The following electron affinity, ionisation energy and minimum direct gap values were obtained from GPAW calculations with r2SCAN. The set comprised 7 sheets that contain tellurium. Before these calculations, all structures were relaxed with r2SCAN+D3(BJ).

```
crystal            form  electron affinity (eV)  ionisation energy (eV)  minimum direct gap (eV)
As2Te3     single layer                    4.14                    4.82                     0.93
GaTe           2 layers                    3.93                    5.14                     1.80
Bi2Te3         2 layers                    4.38                    5.25                     0.87
InTe           2 layers                    3.96                    5.31                     1.47
BiSbTe2Se  single layer                    4.35                    5.29                     1.18
MoTeSe         2 layers                    4.42                    5.67                     1.32
Hf2TeSeS2      2 layers                    4.90                    5.19                     0.38
```

A larger minimum direct gap mostly went together with a smaller electron affinity. Against the tendency, MoTeSe shows a larger minimum direct gap than As2Te3 (1.32 eV vs. 0.93 eV), while its electron affinity is larger (4.42 eV vs. 4.14 eV). The upper end of the electron affinity range was 4.90 eV, for Hf2TeSeS2. The lower end was 3.93 eV, for GaTe. Averaged over the 3 crystals that contain selenium, the electron affinity was 4.56 eV. For the rest it was 4.10 eV.